All the values in the table below come from calculations, not measurements: PBE in GPAW was used to work out the lattice parameter b, density, volume per atom and band gap of 8 crystals of space group P2_1/c that contain oxygen.

| crystal | b (Å) | density (g/cm³) | volume per atom (Å³) | band gap (eV) |
|---|---|---|---|---|
| ZrO2 | 5.230 | 5.72 | 11.9 | 3.67 |
| ZrSnO4 | 5.178 | 6.51 | 11.6 | 2.79 |
| TiO2 | 4.910 | 4.43 | 10.0 | 2.33 |
| YNbO4 | 4.991 | 5.13 | 13.3 | 2.17 |
| Ge2O3 | 4.962 | 5.64 | 11.4 | 1.80 |
| VO2 | 4.836 | 4.86 | 9.4 | 0.00 |
| NbVO4 | 4.966 | 5.63 | 10.2 | 0.00 |
| NbWO4 | 5.054 | 8.85 | 10.7 | 0.00 |

The highest density in this table is that of NbWO4, 8.85 g/cm³, while the lowest is that of TiO2, 4.43 g/cm³. The lattice parameter b and the density tend to rise together in this table, although not without exception. Compared with NbWO4, ZrO2 has the larger lattice parameter b (5.230 Å against 5.054 Å), yet its density of 5.72 g/cm³ is lower than the 8.85 g/cm³ of NbWO4. We see this again for YNbO4 and Ge2O3. Here YNbO4 has the larger lattice parameter b, 4.991 Å compared with 4.962 Å for Ge2O3. Even so, its density is lower, at 5.13 g/cm³ as opposed to 5.64 g/cm³.